The table lists the substitution energy, distance to the site's neighbours and change in volume per atom of 9 point defects in crystals that contain germanium, calculated with r2SCAN+SOC in the unnamed code.

<table>
<tr><th>crystal</th><th>crystal structure</th><th>defect</th><th>substitution energy (eV)</th><th>mean distance to neighbours (Å)</th><th>change in volume (%)</th></tr>
<tr><td>ZnCu2GeSe4</td><td>I-42m</td><td>In-doped, cell of 32 atoms</td><td>0.8</td><td>2.62</td><td>2.588</td></tr>
<tr><td>V3Ge</td><td>Pm-3n</td><td>As-doped, cell of 32 atoms</td><td>-0.6</td><td>2.64</td><td>-0.226</td></tr>
<tr><td>CdCu2GeS4</td><td>Pmn2_1</td><td>Ga-doped, cell of 32 atoms</td><td>-0.8</td><td>2.28</td><td>0.092</td></tr>
<tr><td>Ti5Ge3N</td><td>P6_3/mcm</td><td>S-doped, cell of 36 atoms</td><td>1.1</td><td>2.38</td><td>2.598</td></tr>
<tr><td>Zn2GeSnN4</td><td>Pc</td><td>Sb-doped, cell of 32 atoms</td><td>2.8</td><td>2.01</td><td>2.921</td></tr>
<tr><td>Cu2HgGeS4</td><td>Pmn2_1</td><td>In-doped, cell of 32 atoms</td><td>-0.4</td><td>2.46</td><td>1.785</td></tr>
<tr><td>Ti6SiGe2</td><td>P-62m</td><td>Sb-doped, cell of 54 atoms</td><td>1.4</td><td>2.69</td><td>1.170</td></tr>
<tr><td>Hf4Co7Ge6</td><td>Im-3m</td><td>Ta-doped, cell of 34 atoms</td><td>1.4</td><td>2.74</td><td>-0.605</td></tr>
<tr><td>Sc5Ge3</td><td>P6_3/mcm</td><td>Hf-doped, cell of 32 atoms</td><td>0.5</td><td>2.87</td><td>-0.284</td></tr>
</table>

Of all entries, Hf-doped Sc5Ge3 reaches the largest distance to the site's neighbours (2.87 Å) and Sb-doped Zn2GeSnN4 the smallest (2.01 Å). In most pairs, the crystal with the larger change in volume per atom has the smaller distance to the site's neighbours. In-doped ZnCu2GeSe4 and Ga-doped CdCu2GeS4 run against this tendency: In-doped ZnCu2GeSe4 has the larger change in volume per atom (2.588 % against 0.092 %), yet its distance to the site's neighbours is larger, 2.62 Å against 2.28 Å.

Only neutral defects are considered. Atoms are exchanged with the pure elements in the energies given.